**Crystals of three elements, calculated elastic constant C44, elastic constant C11 and effective electron mass**

This table covers 13 crystals of three elements. Listed are elastic constant C44, elastic constant C11 and effective electron mass, calculated at the LDA level with CP2K 2026.2.

```
crystal            C44 (GPa)  C11 (GPa)  electron mass (mₑ)
InBN2 (P-4m2)         128.33     416.15               0.189
ZnSnO2 (I4mm)          27.12     131.95               0.239
GaAlN2 (P-4m2)        169.02     397.64               0.280
MgSnO3 (R-3)           77.22     307.22               0.285
GaAlP2 (P-4m2)         66.82     169.44               0.399
Sc2Ge2Te5 (P-3m1)      19.96      88.86               0.437
ZnSiN2 (R-3m)          65.52     569.93               0.442
CaH2O2 (P-3m1)         14.27     120.08               0.461
SnSiO4 (F-43m)         40.92     126.93               0.485
Si3Ge3N8 (R3)         114.98     448.77               0.492
Sc2InN3 (P-3m1)       107.37     424.09               0.503
KScTe2 (R-3m)          25.62      71.21               0.512
BPO4 (I-4)             69.06     148.26               0.661
```

Across these crystals, elastic constant C44 and effective electron mass vary without a clear connection. Values of effective electron mass range from 0.189 mₑ for InBN2 to 0.661 mₑ for BPO4.